The table below lists the net spin moment per atom, mean nearest-neighbour distance and surface energy of 8 films with (100) faces that contain nickel, all calculated with PBEsol in VASP 6.6.1.

```
crystal          crystal structure    film  net moment per atom (μB)  mean nearest-neighbour distance (Å)  surface energy (J/m²)
Fe3Ni2Pt(100)                 C2/m  15.3 Å                     1.631                                2.457                  2.586
Co4Ni(100)                    C2/m   7.1 Å                     1.495                                2.376                  2.828
FeNi4(100)                    C2/m   7.1 Å                     1.073                                2.398                  2.713
MnGaNi2(100)                I4/mmm   5.6 Å                     1.059                                2.440                  2.090
FeNi4Pd2(100)                 C2/m   8.5 Å                     0.920                                2.457                  2.181
FeNi2Pd2Pt(100)                 C2   8.7 Å                     0.895                                2.525                  1.827
Ni3Pd(100)                    Pmmn   8.3 Å                     0.595                                2.478                  1.979
Ni3Pd2(100)                   C2/m   7.3 Å                     0.573                                2.479                  2.240
```

As a rule, crystals with a larger net spin moment per atom have a smaller mean nearest-neighbour distance, though there are exceptions. Compare Fe3Ni2Pt(100) with FeNi4(100). Although Fe3Ni2Pt(100) has the larger net spin moment per atom of the two (1.631 μB and 1.073 μB), its mean nearest-neighbour distance of 2.457 Å is larger than the 2.398 Å of FeNi4(100). The 4 crystals that contain palladium have a mean net spin moment per atom of 0.746 μB, while the rest have a mean of 1.315 μB.